# Crystals that contain tin and their electronic permittivity, static permittivity, birefringence and volume per atom

The electronic permittivity, static permittivity, birefringence and volume per atom of 6 crystals that contain tin are given below. Each value is a calculated result. The calculations used r2SCAN in the unnamed code.

| crystal | structure | electronic relative permittivity | static relative permittivity | birefringence, extraordinary less ordinary index | volume per atom (Å³) |
|---|---|---|---|---|---|
| Li2SnF6 | P321 | 2.103 | 7 | -0.02 | 11.28 |
| SnO2 | P3_221 | 3.475 | 8 | 0.04 | 16.73 |
| BaSnO3 | cubic perovskite | 4.350 | 18 | 0.00 | 14.10 |
| Hf3SnO8 | I-42m | 4.672 | 93 | -0.09 | 11.22 |
| Ba2TiSnO6 | Fm-3m | 4.869 | 30 | 0.00 | 13.40 |
| Zr3SnO8 | I-42m | 4.936 | 66 | -0.11 | 11.40 |

The volume per atom mostly grows with the birefringence. A few crystals may break this pattern. Compare Li2SnF6 with Zr3SnO8. The birefringence is higher for Li2SnF6, at -0.02 against -0.11. The volume per atom of Li2SnF6, 11.28 Å³, is nevertheless smaller than that of Zr3SnO8, 11.40 Å³.